The table lists the density of states near the Fermi level and substitution energy of 10 germanium-doped crystals that contain silicon, calculated with PBE in VASP 6.6.1.

```
crystal    crystal structure                      defect  DOS within 0.4 eV of the Fermi level (states/eV per atom)  substitution energy (eV)
V6Ni16Si7              Fm-3m  Ge-doped, cell of 29 atoms                                                        0.9                     1.088
NbReSi                 P-62m  Ge-doped, cell of 27 atoms                                                        0.5                     1.055
W2MoSi6                 Immm  Ge-doped, cell of 27 atoms                                                        0.1                     0.752
CoSi2               fluorite  Ge-doped, cell of 24 atoms                                                        0.4                     0.723
Co3NiSi8               Pm-3m  Ge-doped, cell of 24 atoms                                                        0.3                     0.697
PtIrSi2               Pmn2_1  Ge-doped, cell of 32 atoms                                                        0.2                     0.658
TiTaSi4                 C2/m  Ge-doped, cell of 36 atoms                                                        0.4                     0.472
PdRuSi4                 R-3m  Ge-doped, cell of 24 atoms                                                        0.4                     0.403
LaRuSi                P4/nmm  Ge-doped, cell of 24 atoms                                                        0.7                     0.323
CuSi2P3                 P3m1  Ge-doped, cell of 24 atoms                                                        0.3                    -0.188
```

Across the table, the substitution energy and the density of states near the Fermi level vary without a clear connection. The substitution energy ranges from -0.188 eV for Ge-doped CuSi2P3 up to 1.088 eV for Ge-doped V6Ni16Si7. Each defect is neutral, and its energy counts atoms as exchanged with the pure elements.